Phosphorus-doped crystals: substitution energy and distance to the site's neighbours

Values of substitution energy and distance to the site's neighbours for 18 phosphorus-doped crystals are given below. They were computed with UPET using PET-OMAD-S.

| crystal | crystal structure | defect | substitution energy (eV) | mean distance to neighbours (Å) |
|---|---|---|---|---|
| In2TeC | R3m | P-doped, cell of 28 atoms | -3.0 | 2.6182 |
| Si2Ge2SnC | P3m1 | P-doped, cell of 24 atoms | -1.3 | 2.2545 |
| CdPt5As | P4/mmm | P-doped, cell of 28 atoms | -0.9 | 2.4391 |
| Si3Ge2Sn2C3 | P3m1 | P-doped, cell of 30 atoms | -0.4 | 2.2353 |
| ZrAs2 | Pnma | P-doped, cell of 24 atoms | -0.1 | 2.8113 |
| Si5Ge6Sn | Pmm2 | P-doped, cell of 24 atoms | 0.0 | 2.4482 |
| Cu4SbAs | P4mm | P-doped, cell of 24 atoms | 0.1 | 2.5551 |
| ZrPdSn | half-Heusler | P-doped, cell of 24 atoms | 0.3 | 2.6147 |
| SiGe | R-3m | P-doped, cell of 32 atoms | 0.3 | 2.4064 |
| PtTe2 | CdI2 type | P-doped, cell of 27 atoms | 0.4 | 2.4270 |
| NbC | I4/mmm | P-doped, +1.6% biaxial strain in the (001) plane, cell of 32 atoms | 0.6 | 2.4337 |
| ZrTiCN | R3m | P-doped, cell of 28 atoms | 0.8 | 2.3993 |
| Sn3PbTe4 | Pm-3m | P-doped, cell of 32 atoms | 1.0 | 2.9068 |
| ZrHfCN | R3m | P-doped, cell of 28 atoms | 1.1 | 2.4529 |
| CdTe | zinc blende | P-doped, cell of 32 atoms | 1.1 | 2.4875 |
| Si5SnC6 | P3m1 | P-doped, cell of 48 atoms | 1.1 | 2.1588 |
| Ta2C | CdI2 type | P-doped, cell of 27 atoms | 1.5 | 2.3401 |
| Hf5C2N3 | R-3m | P-doped, cell of 30 atoms | 2.9 | 2.4553 |

The values of distance to the site's neighbours give no clear indication of substitution energy here. The highest substitution energy in the table is that of P-doped Hf5C2N3 (2.9 eV), the lowest that of P-doped In2TeC (-3.0 eV). For the 3 entries that contain nitrogen, the mean substitution energy is 1.6 eV. It is 0.0 eV for all other entries.

Neutral defects only. Atoms added or removed are exchanged with the pure elements.